### Density, shear modulus, volume per atom and Debye temperature across crystals of three elements

The table below lists the density, shear modulus, volume per atom and Debye temperature of 6 crystals of three elements, all calculated with PET-OMat-S in UPET.

```
crystal  structure  density (g/cm³)  shear modulus (GPa)  volume per atom (Å³)  elastic Debye temperature (K)
TaNbTe8       P422             7.16                   12                 30.03                         137.62
Si4GeSn        P-1             3.64                   47                 23.08                         416.35
Zn5SeS4        R3m             4.25                   33                 20.87                         333.74
Ta2AlC         R3m            11.46                  111                 14.53                         422.61
Ge2SnN4         Cc             5.87                   73                 12.92                         497.92
ScAlN2       P-4m2             3.30                   62                 12.58                         624.37
```

As a rough rule, crystals with a higher Debye temperature here also tend to have a higher shear modulus, though not in every case. ScAlN2 and Ta2AlC go against the trend. The Debye temperature is higher for ScAlN2 (624.37 K versus 422.61 K), but the shear modulus of ScAlN2 (62 GPa) is lower than that of Ta2AlC (111 GPa).

Compare Si4GeSn and Ta2AlC. Their Debye temperature is almost equal, 416.35 K and 422.61 K, while the shear modulus is 47 GPa for Si4GeSn and 111 GPa for Ta2AlC. Of all the entries, TaNbTe8 has the lowest shear modulus (12 GPa), while Ta2AlC has the highest (111 GPa).